Table of density of states near the Fermi level, defect formation energy and maximum shift of a host atom for point defects in crystals that contain aluminium

For 16 point defects in crystals that contain aluminium, we calculated the density of states near the Fermi level, defect formation energy and maximum shift of a host atom with PBEsol, using the unnamed code. The results are collected in the table below.

| crystal | crystal structure | defect | DOS within 0.4 eV of the Fermi level (states/eV per atom) | defect formation energy (eV) | max. shift of a host atom (Å) |
|---|---|---|---|---|---|
| Sr2AlGa3Au4 | P-4m2 | Ga interstitial, cell of 31 atoms | 0.4 | 1.323 | 2.29 |
| MgAl3B8 | Pmmm | C interstitial, cell of 49 atoms | 0.1 | 3.359 | 0.74 |
| AlNi | CsCl type | B interstitial, cell of 33 atoms | 0.4 | 3.023 | 0.42 |
| Al5Fe3 | P4/mmm | Al vacancy (site 3 of 3), cell of 31 atoms | 0.8 | 2.567 | 0.30 |
| Ti3Al2Mo | P-3m1 | Mo-on-Al antisite, cell of 54 atoms | 0.6 | 0.351 | 0.24 |
| YAlRu3Si | P-6m2 | Al-on-Y antisite, cell of 36 atoms | 0.9 | 3.124 | 0.22 |
| TiAl6Mo | C2/m | Al vacancy (next to 8 Al, 3 Mo and 1 Ti), cell of 23 atoms | 0.4 | 2.088 | 0.22 |
| MgAl2Cu | Cmcm | Mg-on-Cu antisite, cell of 32 atoms | 0.3 | 1.908 | 0.20 |
| TaAlCu | Amm2 | Al vacancy (next to 2 Al, 4 Cu and 6 Ta), cell of 35 atoms | 0.7 | 3.220 | 0.17 |
| Al3Cu2 | C2/m | Al-on-Cu antisite, cell of 35 atoms | 0.3 | 0.661 | 0.15 |
| Al5Cu4Ag | Cm | Cu vacancy (next to 2 Ag, 7 Al and 3 Cu), cell of 29 atoms | 0.2 | 0.823 | 0.11 |
| MnAlFeAu | F-43m | Au-on-Mn antisite, cell of 32 atoms | 0.6 | 0.351 | 0.10 |
| Al2NiPt | I4/mmm | Ni-on-Al antisite (site 2 of 2), cell of 32 atoms | 0.5 | 1.245 | 0.05 |
| AlAs | rock salt | As-on-Al antisite, cell of 54 atoms | 0.4 | 1.341 | 0.03 |
| TiNbAl12W2 | I4/mmm | Ti-on-W antisite, cell of 32 atoms | 0.3 | -1.325 | 0.02 |
| Nb6AlGa | Pm-3 | Al-on-Ga antisite, cell of 32 atoms | 1.2 | 0.132 | 0.00 |

In this table, the maximum shift of a host atom and the density of states near the Fermi level show no clear relation. The highest density of states near the Fermi level belongs to the Al-on-Ga antisite in Nb6AlGa, at 1.2 states/eV per atom. The lowest belongs to the C interstitial in MgAl3B8, at 0.1 states/eV per atom.

The defect energies are given for neutral defects, with atoms exchanged with the pure elements.